We run r2SCAN calculations in the unnamed code on 6 oxygen interstitials and collect their maximum shift of a host atom, defect formation energy and maximum atomic spin moment in the table below.

```
crystal    crystal structure                            defect  max. shift of a host atom (Å)  defect formation energy (eV)  max. spin moment of an atom (μB)
MnCO3                   R-3c  O interstitial, cell of 41 atoms                          0.737                          2.62                              4.24
MnPt7                  Fm-3m  O interstitial, cell of 33 atoms                          0.291                          1.01                              4.20
CsFeS2                  Immm  O interstitial, cell of 33 atoms                          0.284                         -0.62                              3.27
FeNi                  P4/mmm  O interstitial, cell of 33 atoms                          0.151                          0.12                              2.96
LiLa2FeO6                R-3  O interstitial, cell of 41 atoms                          0.522                          1.94                              2.45
MnNiO3                   R-3  O interstitial, cell of 41 atoms                          0.682                          3.04                              2.43
```

Maximum shift of a host atom and defect formation energy tend to move together here: a larger maximum shift of a host atom usually comes with a higher defect formation energy. The O interstitial in MnCO3 breaks this: its maximum shift of a host atom is 0.737 Å against 0.682 Å for the O interstitial in MnNiO3, so it has the larger maximum shift of a host atom, yet its defect formation energy of 2.62 eV is lower than the 3.04 eV of the O interstitial in MnNiO3. Group the 3 crystals that contain oxygen together, and their mean defect formation energy comes to 2.53 eV. The rest come to 0.17 eV. If we scan the defect formation energy column, the O interstitial in MnNiO3 comes out on top and the O interstitial in CsFeS2 ends up at the bottom.

All defects here carry no charge. Their energies refer to atoms exchanged with the pure elements.